### Calculated transverse speed of sound, longitudinal speed of sound and Poisson's ratio of crystals of space group I-4m2

The table lists the transverse speed of sound, longitudinal speed of sound and Poisson's ratio of 15 crystals of space group I-4m2, calculated with PET-OMAD-S in UPET. The mean atomic mass follows directly from each formula and is not a calculated quantity.

| crystal | transverse speed of sound (km/s) | longitudinal speed of sound (km/s) | Poisson's ratio | mean atomic mass (u) |
|---|---|---|---|---|
| In3AsN2 | 2.127 | 4.556 | 0.361 | 74.57 |
| HfTaNb2C4 | 3.732 | 6.596 | 0.265 | 74.16 |
| SiGe5 | 2.935 | 5.055 | 0.246 | 65.21 |
| Hg3Te2S | 1.246 | 2.789 | 0.375 | 148.17 |
| Al2GaAs3 | 2.944 | 5.215 | 0.266 | 58.08 |
| AlIn6N7 | 2.901 | 5.690 | 0.324 | 58.14 |
| GaIn2N3 | 3.027 | 5.804 | 0.313 | 56.90 |
| Lu2VPO8 | 2.826 | 5.614 | 0.330 | 46.65 |
| In2BSb2P | 2.191 | 4.182 | 0.311 | 85.82 |
| GaIn4P5 | 2.641 | 4.875 | 0.292 | 68.39 |
| Al3SbAs2 | 2.872 | 5.138 | 0.273 | 58.76 |
| Y2AsPO8 | 3.598 | 6.858 | 0.310 | 34.31 |
| Zn2CdSe3 | 2.027 | 3.994 | 0.326 | 80.01 |
| Si2Ge3Sn | 2.602 | 4.780 | 0.289 | 65.46 |
| Ga3As2P | 2.787 | 4.917 | 0.263 | 65.00 |

Where the transverse speed of sound is higher, the longitudinal speed of sound is mostly higher too. An exception is SiGe5. With a higher transverse speed of sound than Lu2VPO8 (2.935 km/s and 2.826 km/s), it has the lower longitudinal speed of sound (5.055 km/s and 5.614 km/s). Of all entries, HfTaNb2C4 has the highest transverse speed of sound, at 3.732 km/s. Hg3Te2S has the lowest, at 1.246 km/s.